**Distance to the site's neighbours and density of states near the Fermi level for point defects in crystals that contain vanadium**

Set: 8 point defects in crystals that contain vanadium. Quantities: distance to the site's neighbours and density of states near the Fermi level. Source: PBE calculations in Quantum ESPRESSO.

```
crystal   crystal structure                      defect  mean distance to neighbours (Å)  DOS within 0.4 eV of the Fermi level (states/eV per atom)
ScVC2                  R-3m                      25% Ti                             2.21                                                       0.30
ZrTi2VC4               Pmmm  Nb-doped, cell of 32 atoms                             2.20                                                       0.31
Ta4NbVC4               C2/m                      25% Zr                             2.26                                                       0.31
NbV2WSi8               Pmmm  Mn-doped, cell of 24 atoms                             2.57                                                       0.34
VN                NiAs type  Al-doped, cell of 36 atoms                             2.05                                                       0.55
VTl2CS                P-6m2                    12.5% Pb                             2.75                                                       0.56
VSe2                      –             7.14% Br, sheet                             2.66                                                       0.56
VAl                  P4/mmm                      25% Ga                             2.72                                                       0.75
```

A larger distance to the site's neighbours usually goes with a higher density of states near the Fermi level in this table. The trend fails for Ta4NbVC4 with 25% Zr against Al-doped VN. Distance to the site's neighbours: 2.26 Å and 2.05 Å. Density of states near the Fermi level: 0.31 states/eV per atom and 0.55 states/eV per atom. The density of states near the Fermi level of Ta4NbVC4 with 25% Zr is lower despite the larger distance to the site's neighbours.